# Computed minimum direct gaps for crystals that contain bismuth

The 8 crystals that contain bismuth in the table below were treated with r2SCAN in VASP, and their calculated minimum direct gaps are listed. All calculations were carried out on structures relaxed beforehand with PBE+D3(BJ). The mean atomic mass given in the table is derived from the composition alone and is not a result of the calculations.

```
crystal,structure,mean atomic mass (u),minimum direct gap (eV)
BiSbTe3,C2/m,143,0.194
SnBi2Sb2Te7,P-3m1,139,0.226
Bi2Se3,Pnma,131,1.178
Bi2Sb2Te3Se3,Cm,128,0.345
CuBiSCl2,Cmcm,75,0.852
NaBiCl4,C2/m,62,3.128
AlBiO3,R3c,57,3.401
TaBiF8,Cmmm,54,3.471
```

In general, the minimum direct gap tends to be smaller where the mean atomic mass is higher. This tendency is not without exceptions. Bi2Se3 has a higher mean atomic mass than Bi2Sb2Te3Se3 (131 u against 128 u), yet its minimum direct gap is larger (1.178 eV against 0.345 eV). Of the crystals in the table, 3 contain tellurium. Their mean minimum direct gap is 0.255 eV, whereas the remaining crystals average 2.406 eV. Of the crystals considered, TaBiF8 has the largest minimum direct gap, at 3.471 eV, whereas BiSbTe3, at 0.194 eV, has the smallest.